Crystals that contain calcium: calculated minimum direct gap and effective electron mass

I calculated the minimum direct gap and effective electron mass of 11 crystals that contain calcium with GLLB-SC, using GPAW, and collect the results in the table below. All calculations start from structures that I relaxed previously with PBE. The mean atomic mass column requires no calculation, as it is determined by the formula of each crystal.

| crystal | structure | minimum direct gap (eV) | mean atomic mass (u) | electron mass (mₑ) |
|---|---|---|---|---|
| CaAlF5 | C2/c | 12.939 | 23 | 0.641 |
| CsCaF3 | cubic perovskite | 12.527 | 46 | 0.498 |
| CaClF | P4/nmm | 9.818 | 32 | 0.641 |
| Ca3PbF8 | Cmmm | 8.163 | 40 | 1.272 |
| CaCdF4 | Pmmn | 7.726 | 38 | 0.688 |
| CaSnO3 | cubic perovskite | 4.308 | 41 | 0.257 |
| Ca2NF | P-3m1 | 4.031 | 28 | 0.453 |
| BaCaSeO | P4/mmm | 4.016 | 68 | 0.437 |
| CaBe2CS | P3m1 | 3.451 | 20 | 0.584 |
| Ca3In2N4 | C2/c | 2.079 | 45 | 0.232 |
| CaPbTe2 | P4/mmm | 1.812 | 126 | 0.157 |

Crystals with a larger effective electron mass tend to have a larger minimum direct gap as well, although the trend is not strict. An exception is CaCdF4: its effective electron mass of 0.688 mₑ is larger than that of CsCaF3 (0.498 mₑ), but its minimum direct gap is smaller, 7.726 eV compared with 12.527 eV. I also find the opposite behaviour for CaBe2CS and CaSnO3, where the larger effective electron mass belongs to CaBe2CS (0.584 mₑ, compared with 0.257 mₑ for CaSnO3) but the minimum direct gap of CaBe2CS, 3.451 eV, is smaller than the 4.308 eV obtained for CaSnO3.